We calculate the bulk modulus and band gap of 20 crystals that contain germanium with vdW-DF-cx in SIESTA 5.4.2, and the following table reports the results.

| crystal | structure | bulk modulus (GPa) | band gap (eV) |
|---|---|---|---|
| GeS2 | I-42d | 25.9 | 1.8 |
| SrMgGe | half-Heusler | 36.0 | 0.9 |
| GeSnPb2 | P-4m2 | 37.0 | 0.0 |
| LiTlGe | half-Heusler | 38.9 | 0.0 |
| GePb | zinc blende | 38.9 | 0.0 |
| GeS2 | P4_2/nmc | 39.9 | 0.9 |
| CaMgGe | half-Heusler | 41.7 | 0.9 |
| GeSnO2 | P4mm | 42.9 | 0.6 |
| GeSe2 | CdI2 type | 43.6 | 0.0 |
| GePbO2 | P4mm | 48.8 | 0.9 |
| GeSn | zinc blende | 51.7 | 0.0 |
| GeTe | R3m | 54.7 | 0.6 |
| GePbSeS | R3m | 57.5 | 0.2 |
| MgCdGe2P4 | I-4 | 63.6 | 1.2 |
| SiGe | zinc blende | 74.5 | 0.6 |
| GeS2 | Pa-3 | 77.7 | 0.0 |
| Si3Ge | P-4m2 | 82.3 | 0.3 |
| ZrTiGe2 | P4/mmm | 114.4 | 0.0 |
| HfNiGe | half-Heusler | 143.0 | 0.6 |
| ZnGeN2 | R3m | 156.7 | 0.0 |

Among these crystals, ZnGeN2 has the highest bulk modulus, 156.7 GPa, and GeS2 (I-42d) the lowest, 25.9 GPa. Knowing the bulk modulus of a crystal in this table tells little about its band gap.